**Mean nearest-neighbour distance and maximum atomic spin moment in crystals of three elements**

The table lists the calculated mean nearest-neighbour distance and maximum atomic spin moment of 6 crystals of three elements, obtained with r2SCAN in VASP.

```
crystal                    mean nearest-neighbour distance (Å)  max. spin moment of an atom (μB)
Cr2SbTe (P-6m2)                                           2.80                               3.7
Fe2Sn3Pb (Fmm2)                                           2.79                               2.6
Ba2FeF6 (I4/mmm)                                          2.27                               3.7
RbNiF3 (cubic perovskite)                                 2.20                               1.7
Sr2CrO4 (I4/mmm)                                          2.09                               2.0
Ba3Mn2O8 (R-3m)                                           1.92                               1.7
```

The largest mean nearest-neighbour distance, 2.80 Å, belongs to Cr2SbTe, the smallest, 1.92 Å, to Ba3Mn2O8. A larger maximum atomic spin moment tends to go with a larger mean nearest-neighbour distance. Although the maximum atomic spin moment of Ba2FeF6 is larger than that of Fe2Sn3Pb (3.7 μB against 2.6 μB), its mean nearest-neighbour distance is smaller (2.27 Å against 2.79 Å).